We calculated the lattice parameter c and heat capacity at 300 K of 10 crystals with the wurtzite structure with PET-OMAD-S, using UPET. The results are shown in the table below.

```
crystal  c (Å)  isobaric heat capacity at 300 K (J/(K·mol of atoms))
BAs       5.58                                                    17
CdS       6.72                                                    23
SnC       5.82                                                    19
SiC       5.05                                                    14
LiI       7.25                                                    24
InP       6.82                                                    23
GaN       5.19                                                    18
AlP       6.34                                                    21
BeTe      6.53                                                    21
BP        5.28                                                    15
```

Among these crystals, the heat capacity at 300 K is highest for LiI, where it reaches 24 J/(K·mol of atoms). It is lowest for SiC, at 14 J/(K·mol of atoms). There is a tendency in the table: where the lattice parameter c is larger, the heat capacity at 300 K is usually higher as well. It is a tendency, not a strict law, so some crystals may not follow it. We can see an exception when we compare BAs with GaN. BAs has the larger lattice parameter c (5.58 Å against 5.19 Å), and yet its heat capacity at 300 K of 17 J/(K·mol of atoms) is lower than the 18 J/(K·mol of atoms) of GaN.